**Comparing point defects in crystals that contain cadmium by defect formation energy and maximum gap near the Fermi level**

For 7 point defects in crystals that contain cadmium we calculated the defect formation energy and maximum gap near the Fermi level with PBEsol in Quantum ESPRESSO 7.5, and the results are in the table below.

```
crystal	crystal structure	defect	defect formation energy (eV)	max. gap near the Fermi level (eV)
ZnCdGe2O6	R3	Cd interstitial, cell of 41 atoms	4.120	1.296
Zn2Cd2TeSe2S	P3m1	Cd-on-Te antisite, cell of 32 atoms	2.984	0.746
In2CdO4	spinel	In vacancy, cell of 27 atoms	8.853	0.842
Al2Cd3SnO8	Cm	Cd vacancy (site 2 of 3), cell of 27 atoms	5.148	0.922
MgCdHgTe3	Imm2	Te vacancy (next to 2 Cd and 2 Mg), cell of 29 atoms	2.663	0.950
CdSe	wurtzite	H interstitial, cell of 37 atoms	1.595	0.473
CdZnS2	P3m1	Cd-on-Zn antisite (site 2 of 2), cell of 32 atoms	0.334	1.261
```

The Cd interstitial in ZnCdGe2O6 comes out with the largest maximum gap near the Fermi level, at 1.296 eV, while the H interstitial in CdSe has the smallest maximum gap near the Fermi level, at 0.473 eV. In this table the maximum gap near the Fermi level and the defect formation energy do not seem to be related in any clear way. The 3 crystals that contain zinc have a mean maximum gap near the Fermi level of 1.101 eV, the others one of 0.797 eV.